**A table of change in volume per atom and distance to the site's neighbours for chlorine-doped crystals**

Here we look at 12 chlorine-doped crystals. Their change in volume per atom and distance to the site's neighbours were calculated with PET-OMAD-S, using UPET, and are given in the table.

```
crystal,crystal structure,defect,change in volume (%),mean distance to neighbours (Å)
TiVRuC,P-3m1,"Cl-doped, cell of 32 atoms",2.20,2.230
Zn2TeSe,P-4m2,"Cl-doped, cell of 32 atoms",0.79,2.656
PbTe,NiAs type,"Cl-doped, cell of 32 atoms",-0.54,3.267
Pb2TeSe,R-3m,"Cl-doped, cell of 28 atoms",0.43,3.189
Cu2HgGeS4,Pmn2_1,"Cl-doped, cell of 32 atoms",1.57,2.727
Cd8TeSe3S4,Pm,"Cl-doped, cell of 32 atoms",0.92,2.814
Mg2Zn3Te5,R3m,"Cl-doped, cell of 40 atoms",-0.57,2.760
WC,Immm,"Cl-doped, −1.5% biaxial strain in the (110) plane, cell of 32 atoms",3.36,2.468
Sn4Pb2Se3S3,Pm,"Cl-doped, cell of 24 atoms",0.78,3.065
BaScCuSe3,Cmcm,"Cl-doped, cell of 36 atoms",0.24,2.766
Mg3ZnTe2S2,Cmm2,"Cl-doped, cell of 32 atoms",2.07,2.881
WMo3C4,P6_3/mmc,"Cl-doped, cell of 32 atoms",2.46,2.354
```

- The change in volume per atom ranges from -0.57 % for Cl-doped Mg2Zn3Te5 up to 3.36 % for Cl-doped WC.
- Most of the time, the crystals whose distance to the site's neighbours is larger are the ones whose change in volume per atom is smaller.
- This does not hold for Cl-doped Sn4Pb2Se3S3 and Cl-doped Mg2Zn3Te5, though: the distance to the site's neighbours of Cl-doped Sn4Pb2Se3S3 is larger (3.065 Å compared with 2.760 Å), yet its change in volume per atom is larger than that of Cl-doped Mg2Zn3Te5 (0.78 % compared with -0.57 %).
- Cl-doped Cu2HgGeS4 and Cl-doped Mg2Zn3Te5 have nearly the same distance to the site's neighbours (2.727 Å and 2.760 Å), but their changes in volume per atom are clearly different (1.57 % and -0.57 %).